## Crystals of space group I-4 that contain selenium: effective hole mass and minimum direct gap

Scope: 6 crystals of space group I-4 that contain selenium. Quantities: effective hole mass and minimum direct gap. All were calculated with GLLB-SC in GPAW 26.7.0. Geometry relaxation was done with a different method, r2SCAN, before these calculations.

```
crystal    hole mass (mₑ)  minimum direct gap (eV)
TiSnSe4              0.72                     1.65
Ga2HgSe4             0.30                     1.84
ZrSnSe4              0.93                     2.17
GaInCdSe4            0.35                     2.23
Ga2CdSe4             0.39                     2.55
ZnGa2Se4             0.35                     2.60
```

ZnGa2Se4 has the largest minimum direct gap in the table, at 2.60 eV. TiSnSe4 has the smallest, at 1.65 eV. In this table the minimum direct gap and the effective hole mass show no clear relation.